### Table of elastic constant C44 and refractive index for crystals that contain fluorine

This section reports elastic constant C44 and refractive index of 11 crystals that contain fluorine, computed with PBE in Quantum ESPRESSO 7.5.

| crystal | structure | C44 (GPa) | long-wavelength refractive index |
|---|---|---|---|
| CsHgF3 | cubic perovskite | 12.9 | 1.807 |
| LiAgF2 | P3m1 | 8.7 | 1.749 |
| CsCdF3 | cubic perovskite | 20.3 | 1.616 |
| Sr3CdF8 | Pm-3m | 19.5 | 1.535 |
| CsCaF3 | cubic perovskite | 22.8 | 1.521 |
| RbKMg2F6 | Fm-3m | 45.5 | 1.458 |
| RbCaF3 | cubic perovskite | 19.9 | 1.456 |
| K2LiAlF6 | Fm-3m | 39.6 | 1.433 |
| LiF | wurtzite | 24.3 | 1.364 |
| K2SiF6 | Fm-3m | 9.4 | 1.361 |
| NaHF2 | R-3m | 6.5 | 1.304 |

CsHgF3 has the highest refractive index in this set (1.807). The lowest value is that of NaHF2 (1.304). No clear dependence of the elastic constant C44 on the refractive index can be read from the table.

A similar refractive index does not imply a similar elastic constant C44: RbKMg2F6 and RbCaF3 have refractive indices of 1.458 and 1.456, but elastic constants C44 of 45.5 GPa and 19.9 GPa. For the 3 crystals in the table that contain caesium, the refractive index averages 1.648. The remaining crystals average 1.458.